Band gaps of selected crystals of three elements

The table lists the band gaps of 11 crystals of three elements, calculated with LDA in ABINIT 10.8.3. The geometries used here come from relaxations with PBE+D3(BJ). Unlike the other columns, the mean atomic mass comes directly from the formula.

```
crystal,structure,band gap (eV),mean atomic mass (u)
TaMoS4,Pm,0.000,67.52
TaWS4,P-6m2,0.000,82.17
NbWS4,P-6m2,0.000,67.50
AlCuBr4,Cmmm,0.364,68.36
AlAuBr4,Cmmm,0.000,90.59
ZrHf3S8,C2/m,0.634,73.60
VWS4,P-6m2,0.000,60.50
Sr2I3Br,P3m1,3.617,105.97
MoSeS,P6_3mc,0.611,68.99
ZrTiS6,Pm,0.431,41.43
InB7N8,Amm2,0.336,18.91
```

Crystals that contain bromine (3 of them) have an average band gap of 1.327 eV, and the others one of 0.252 eV. No consistent trend connects the band gap with the mean atomic mass in the table.